# Table of volume per atom and formation energy for crystals that contain strontium

The table lists volume per atom and formation energy for 14 crystals that contain strontium, all calculated at the r2SCAN level with the unnamed code.

| crystal | structure | volume per atom (Å³) | formation energy (eV/atom) |
|---|---|---|---|
| SrCaLiPt | Cm | 30.22 | -0.5289 |
| NaSrInHg | P4/mmm | 29.09 | -0.3644 |
| BaSr3H6Se12N2 | P-6 | 22.67 | -0.5680 |
| Sr2NbSbO6 | Pmm2 | 16.93 | -2.4890 |
| Ba3SrO8 | Immm | 15.97 | -2.0748 |
| SrCaO2 | P-3m1 | 15.30 | -2.9578 |
| BaSrZrPbO6 | Pmm2 | 14.96 | -2.7237 |
| BaSrHf2O6 | Fm-3m | 14.28 | -3.6313 |
| BaSrZrSnO6 | P4/nmm | 14.13 | -3.0401 |
| SrCaZr2O6 | P4/mmm | 14.08 | -3.4731 |
| Sr2Cu3O5 | Cmmm | 13.14 | -1.6774 |
| SrYFe2O5 | P4/mmm | 12.24 | -2.5127 |
| SrCaTi2O6 | P4/mmm | 11.68 | -3.4197 |
| SrZrAl2O6 | R32 | 10.22 | -3.2916 |

Between BaSrHf2O6 (-3.6313 eV/atom) and NaSrInHg (-0.3644 eV/atom) lies the whole spread of formation energy in this table. Crystals with a larger volume per atom mostly have a higher formation energy as well, though not in every case.

Not every pair fits. SrCaO2 has 15.30 Å³ for the volume per atom and Sr2Cu3O5 has 13.14 Å³, but the formation energy of SrCaO2 (-2.9578 eV/atom) is lower than that of Sr2Cu3O5 (-1.6774 eV/atom). The 11 crystals that contain oxygen have a mean formation energy of -2.8447 eV/atom. The others average -0.4871 eV/atom.